Calculated maximum gap near the Fermi level, maximum shift of a host atom and defect formation energy for point defects in crystals that contain tin

For 9 point defects in crystals that contain tin, the maximum gap near the Fermi level, maximum shift of a host atom and defect formation energy were calculated with r2SCAN+D3(BJ) using GPAW. The results are collected in the following table.

\begin{tabular}{lrrrrr}
\hline
crystal & crystal structure & defect & max. gap near the Fermi level (eV) & max. shift of a host atom (Å) & defect formation energy (eV) \\
\hline
Sn4Se7S & Pm & S-on-Sn antisite (site 3 of 4), cell of 24 atoms & 0.967 & 0.16 & 2.74 \\
SnS2 & CdI2 type & Li interstitial, cell of 28 atoms & 1.805 & 0.23 & -1.62 \\
SnSe2 & CdI2 type & Cu interstitial, cell of 28 atoms & 0.500 & 0.26 & 0.63 \\
HfSnS4 & P-3m1 & S-on-Sn antisite, cell of 24 atoms & 1.366 & 0.08 & 3.37 \\
PtSn3S8 & C2/m & Pt-on-Sn antisite (site 1 of 2), cell of 24 atoms & 1.327 & 0.18 & 0.10 \\
HfSnSe4 & P-3m1 & Sn vacancy, cell of 23 atoms & 0.641 & 0.96 & 3.14 \\
Sn4SeS7 & Pm & Sn vacancy (site 3 of 4), cell of 23 atoms & 0.660 & 1.31 & 4.68 \\
SnSeS & P6\_3mc & S-on-Sn antisite, cell of 24 atoms & 1.011 & 0.11 & 2.91 \\
HfSnSeS3 & P3m1 & S-on-Sn antisite, cell of 24 atoms & 0.804 & 0.38 & 3.29 \\
\hline
\end{tabular}

Ordering the crystals by maximum shift of a host atom shows that the maximum gap near the Fermi level mostly runs the other way. Those with a larger maximum shift of a host atom usually have a smaller maximum gap near the Fermi level. Against this tendency, the Li interstitial in SnS2 has a larger maximum shift of a host atom than the S-on-Sn antisite in SnSeS (0.23 Å and 0.11 Å) but a larger maximum gap near the Fermi level (1.805 eV and 1.011 eV). Another case of this kind concerns the Sn vacancy in Sn4SeS7 and the Cu interstitial in SnSe2. The maximum shift of a host atom of the Sn vacancy in Sn4SeS7, at 1.31 Å, is larger than the 0.26 Å found for the Cu interstitial in SnSe2. Nevertheless, its maximum gap near the Fermi level is larger, with 0.660 eV compared with 0.500 eV.

All defects considered are neutral. Their energies refer to atoms exchanged with the pure elements.